We calculated the volume per atom and band gap of 8 crystals of space group P-62m. The method was PBEsol, and the program was GPAW.

| crystal | volume per atom (Å³) | band gap (eV) |
|---|---|---|
| Ni6Sn2B | 12.1 | 0.00 |
| TiWGe | 15.5 | 0.00 |
| Zr3Cu4Ge2 | 15.5 | 0.00 |
| Rb5AgTe3 | 47.3 | 1.04 |
| GaHg2 | 21.9 | 0.00 |
| K5AgTe3 | 42.0 | 1.19 |
| Na5AgTe3 | 32.2 | 0.67 |
| K5NaSe3 | 35.4 | 1.17 |

In the series Na5AgTe3 0.67 eV, K5AgTe3 1.19 eV, Rb5AgTe3 1.04 eV, one element moves down its group. The band gap does not change in one direction. Crystals with a larger band gap mostly have a larger volume per atom as well. There are exceptions. Rb5AgTe3 and K5AgTe3 are a counterexample. With 1.19 eV against 1.04 eV, K5AgTe3 has the larger band gap. But its volume per atom is smaller: 42.0 Å³, against 47.3 Å³ for Rb5AgTe3. The mean band gap is 0.97 eV for the 3 crystals that contain tellurium, and 0.23 eV for the rest.